# Point defects in crystals that contain tin compared by defect formation energy, outward shift of the neighbours and maximum shift of a host atom

The defect formation energy, outward shift of the neighbours and maximum shift of a host atom of 11 point defects in crystals that contain tin were calculated with MACE-MPA-0 in MACE and are gathered in the table that follows.

| crystal | crystal structure | defect | defect formation energy (eV) | mean outward shift of neighbours (Å) | max. shift of a host atom (Å) |
|---|---|---|---|---|---|
| SnGeSiC | P3m1 | Si vacancy (next to 1 C), cell of 31 atoms | 1.904 | 0.115 | 0.413 |
| FeRu2Sn | Heusler | Sn vacancy, cell of 31 atoms | 2.994 | -0.112 | 0.112 |
| Ag5SnPbO6 | P312 | O vacancy, cell of 25 atoms | 1.897 | -0.101 | 0.346 |
| Si5SnC6 | P3m1 | Si vacancy (site 1 of 5), cell of 35 atoms | 5.605 | 0.306 | 0.326 |
| TiCo2Sn | Heusler | Sn-on-Ti antisite, cell of 32 atoms | 2.333 | 0.006 | 0.050 |
| Ge7Sn | Pmn2_1 | Ge-on-Sn antisite, cell of 32 atoms | 0.006 | -0.118 | 0.131 |
| SiGeSn | P3m1 | Si vacancy (next to 3 Ge and 1 Sn), cell of 23 atoms | 1.422 | -0.209 | 0.587 |
| Mg2GeSnO6 | R3 | Sn vacancy, cell of 39 atoms | 10.156 | 0.204 | 0.422 |
| CdCu2SnO4 | P312 | Cu vacancy, cell of 23 atoms | 0.884 | 0.089 | 0.171 |
| Si2GeSnO8 | Imm2 | O vacancy (site 3 of 4), cell of 35 atoms | 4.767 | 0.154 | 0.372 |
| Si10Ge12SnPb | P1 | Ge vacancy (site 6 of 12), cell of 23 atoms | 1.585 | -0.461 | 1.784 |

There is a broad tendency for the defect formation energy to follow the outward shift of the neighbours, so that a larger outward shift of the neighbours mostly comes with a higher defect formation energy. Not every pair follows it, however. For the Cu vacancy in CdCu2SnO4 the outward shift of the neighbours is 0.089 Å and for the Sn vacancy in FeRu2Sn it is -0.112 Å, so the Cu vacancy in CdCu2SnO4 has the larger outward shift of the neighbours, but its defect formation energy of 0.884 eV is lower than the 2.994 eV found for the Sn vacancy in FeRu2Sn. No crystal here exceeds the Si vacancy in Si5SnC6 in outward shift of the neighbours, and none falls below the Ge vacancy in Si10Ge12SnPb, whose value of -0.461 Å compares with 0.306 Å for the Si vacancy in Si5SnC6.